# Computed volume per atom, density of states near the Fermi level and Fermi velocity across crystals that contain indium

The table lists the volume per atom, density of states near the Fermi level and Fermi velocity of 6 crystals that contain indium. All values were calculated with revPBE+D3(BJ) in CP2K.

| crystal | volume per atom (Å³) | DOS within 0.2 eV of the Fermi level (states/eV per atom) | mean Fermi velocity (×10⁵ m/s) |
|---|---|---|---|
| InPbO2 (P4/mmm) | 16.51 | 0.3 | 5.0 |
| InAg3 (Cu3Au type) | 17.52 | 0.3 | 12.7 |
| InPbS2 (P4/mmm) | 23.96 | 0.3 | 6.3 |
| InPbSe2 (P4/mmm) | 26.61 | 0.3 | 6.0 |
| InSb (Pmmn) | 27.32 | 0.6 | 8.3 |
| InPbTe2 (P4/mmm) | 31.34 | 0.4 | 5.7 |

Of all entries, InPbTe2 shows the largest volume per atom, 31.34 Å³. At the other end is InPbO2, with 16.51 Å³. A larger volume per atom usually goes with a higher density of states near the Fermi level in this table. Compare InPbTe2 and InSb. InPbTe2 has the larger volume per atom, 31.34 Å³ against 27.32 Å³. Its density of states near the Fermi level, 0.4 states/eV per atom, is still lower than the 0.6 states/eV per atom of InSb. Only one element is swapped, moving down its group. The volume per atom goes up step by step: InPbO2 16.51 Å³, InPbS2 23.96 Å³, InPbSe2 26.61 Å³, InPbTe2 31.34 Å³.